Basal-plane product of resistivity and mean free path, basal-plane Drude plasma energy, mean nearest-neighbour distance and Fermi velocity of crystals of space group R-3m

Below you'll find 10 crystals of space group R-3m with their basal-plane product of resistivity and mean free path, basal-plane Drude plasma energy, mean nearest-neighbour distance and Fermi velocity. These are calculated values. The method was PBEsol, run in Quantum ESPRESSO.

| crystal | basal-plane product of resistivity and mean free path (×10⁻¹⁶ Ω m²) | basal-plane Drude plasma energy (eV) | mean nearest-neighbour distance (Å) | mean Fermi velocity (×10⁵ m/s) |
|---|---|---|---|---|
| Ti2CO | 6.6 | 6.746 | 2.110 | 4.9 |
| InCu2N | 6.9 | 7.391 | 2.236 | 5.7 |
| Zn2InN | 14.9 | 5.654 | 2.319 | 6.1 |
| Cu | 6.7 | 8.699 | 2.509 | 10.1 |
| AlCu2Pt | 7.0 | 7.416 | 2.563 | 6.3 |
| AlInP2 | 13.2 | 5.151 | 2.580 | 5.8 |
| GaInP2 | 8.8 | 7.001 | 2.597 | 7.1 |
| RhIr | 3.5 | 9.960 | 2.690 | 6.1 |
| Sc2TeSe | 16.4 | 3.584 | 2.732 | 3.4 |
| MgAg | 9.2 | 8.020 | 2.878 | 11.2 |

Crystals with a higher basal-plane Drude plasma energy mostly have a higher Fermi velocity as well. It is a tendency, not a strict rule. InCu2N and Zn2InN go against this. InCu2N has the higher basal-plane Drude plasma energy, 7.391 eV against 5.654 eV. Yet its Fermi velocity is lower, 5.7 ×10⁵ m/s against 6.1 ×10⁵ m/s. The Fermi velocity ranges from 3.4 ×10⁵ m/s for Sc2TeSe to 11.2 ×10⁵ m/s for MgAg.